### Crystals of three elements: calculated formation energy, elastic constant C12 and band gap

Using GPAW, I obtained the formation energy, elastic constant C12 and band gap of 16 crystals of three elements at the r2SCAN level. These calculated values are listed in the table.

```
crystal          structure  formation energy (eV/atom)  C12 (GPa)  band gap (eV)
MnAu2Sn            Heusler                     −0.1207      105.0           0.00
LiSc2Rh            Heusler                     −0.5825       62.6           0.00
GeSnSe2             P4/mmm                     −0.2338       56.0           0.00
InAgS2               I-42d                     −0.5924       54.1           0.80
LaAlGe              I4_1md                     −0.8006       52.6           0.00
ZnHgS2              P6_3mc                     −0.5889       49.2           0.84
Li2InAg              F-43m                     −0.3180       43.2           0.00
TlCuS2               P-4m2                     −0.3441       35.6           0.00
ZnIn2Se4             P-42m                     −0.7563       32.3           1.38
CsLiCl2             P4/nmm                     −2.1707       27.8           5.94
NaCuS               P4/nmm                     −0.7761       21.6           0.84
NaAlTe2              I-42d                     −0.8373       20.1           2.86
K2IBr               P4/mmm                     −1.9459       14.7           4.73
CsCdI3    cubic perovskite                     −1.2813       14.0           0.15
Rb2PbCl6             Fm-3m                     −1.5760       11.3           1.62
Cs2BrCl            Heusler                     −2.1847        8.6           5.56
```

Crystals with a higher formation energy tend to have a higher elastic constant C12 as well, although the trend is not strict. An exception is Li2InAg: its formation energy of −0.3180 eV/atom is higher than that of InAgS2 (−0.5924 eV/atom), but its elastic constant C12 is lower, 43.2 GPa compared with 54.1 GPa. The calculated elastic constant C12 is lowest for Cs2BrCl, with 8.6 GPa, and highest for MnAu2Sn, with 105.0 GPa. I find a mean elastic constant C12 of 15.9 GPa for the 3 crystals that contain chlorine, and of 43.2 GPa for the rest.